This table covers 9 crystals of the CsCl type. It shows minimum direct gap and volume per atom. These were computed with TPSS, using VASP. Mean atomic mass comes from the formula alone. No calculation is needed.

```
crystal	minimum direct gap (eV)	volume per atom (Å³)	mean atomic mass (u)
InBr	0.9	30.50	97
TlI	2.1	37.85	166
NaI	3.0	33.20	75
InI	1.1	36.34	121
RbI	3.9	45.35	106
CsBr	4.6	42.08	106
CsI	4.1	50.76	130
TlBr	1.9	31.86	142
RbBr	4.4	36.97	83
```

Compare minimum direct gap and volume per atom. In most cases, the crystal with the larger minimum direct gap also has the larger volume per atom. The tendency does not hold for CsBr and CsI. The minimum direct gap is 4.6 eV for CsBr and 4.1 eV for CsI. The volume per atom is 42.08 Å³ for CsBr and 50.76 Å³ for CsI, so smaller for CsBr. RbBr and RbI are another exception. The minimum direct gap of RbBr is larger, 4.4 eV against 3.9 eV. Yet its volume per atom is smaller: 36.97 Å³ against 45.35 Å³.